The lattice parameter c and mean nearest-neighbour distance in this table belong to 7 crystals of the NiAs type and result from calculations with revTPSS in VASP.

| crystal | c (Å) | mean nearest-neighbour distance (Å) |
|---|---|---|
| AlAs | 5.9801 | 2.6219 |
| CrS | 5.7708 | 2.4137 |
| PdSb | 5.5755 | 2.7375 |
| PtSi | 5.2841 | 2.5090 |
| GaN | 5.0629 | 2.1327 |
| FeS | 5.0566 | 2.2914 |
| AlN | 4.8702 | 2.0431 |

Of all entries, AlAs shows the largest lattice parameter c (5.9801 Å) and AlN the smallest (4.8702 Å). Sort the table by mean nearest-neighbour distance, and the lattice parameter c mostly increases along with it. PdSb does not fit this tendency: its mean nearest-neighbour distance is larger than that of AlAs (2.7375 Å against 2.6219 Å), yet its lattice parameter c is smaller, 5.5755 Å against 5.9801 Å.